Listed here are 13 crystals that contain aluminium together with their volume per atom, formation energy and density, as calculated in GPAW 26.7.0 at the PBE level. The mean atomic mass column is derived from the formula, not from the calculations. With PBE, calculated volumes are typically slightly above measured values, and the densities correspondingly slightly below.

| crystal | volume per atom (Å³) | formation energy (eV/atom) | mean atomic mass (u) | density (g/cm³) |
|---|---|---|---|---|
| AlNO4 (P3_121) | 10.27 | -0.92 | 17 | 2.8 |
| Al2O3 (C2/m) | 9.74 | -2.93 | 20 | 3.5 |
| YAl3N4 (Cm) | 12.47 | -1.20 | 28 | 3.8 |
| Al2InF9 (P-3m1) | 14.05 | -3.14 | 28 | 3.3 |
| TiAl3Co4 (Im-3m) | 12.04 | -0.57 | 46 | 6.3 |
| AlGa2Fe9 (I4/mmm) | 12.09 | -0.12 | 56 | 7.7 |
| AlCuRu (half-Heusler) | 16.25 | 0.27 | 64 | 6.5 |
| Al5Sb4As (I-4) | 28.64 | -0.23 | 70 | 4.0 |
| Al3Ga3Sb4As2 (Pm) | 27.93 | -0.22 | 77 | 4.6 |
| ScHfAlGa (Imma) | 18.87 | -0.40 | 80 | 7.0 |
| AlGa3Sb4 (P3m1) | 29.97 | -0.16 | 90 | 5.0 |
| Cs2LiAlI6 (P4/mmm) | 41.95 | -1.18 | 106 | 4.2 |
| AlIn2Bi3 (P3m1) | 37.54 | 0.02 | 147 | 6.5 |

In terms of density, AlGa2Fe9 comes top with 7.7 g/cm³ and AlNO4 bottom with 2.8 g/cm³. The density and the formation energy tend to go up and down together across the table. Compare AlGa3Sb4 and ScHfAlGa: the formation energy is higher for AlGa3Sb4 (-0.16 eV/atom as opposed to -0.40 eV/atom), yet the density of AlGa3Sb4 is lower, at 5.0 g/cm³ against 7.0 g/cm³. Among the 4 crystals that contain gallium, the density averages 6.1 g/cm³. Among the remaining crystals it averages 4.5 g/cm³.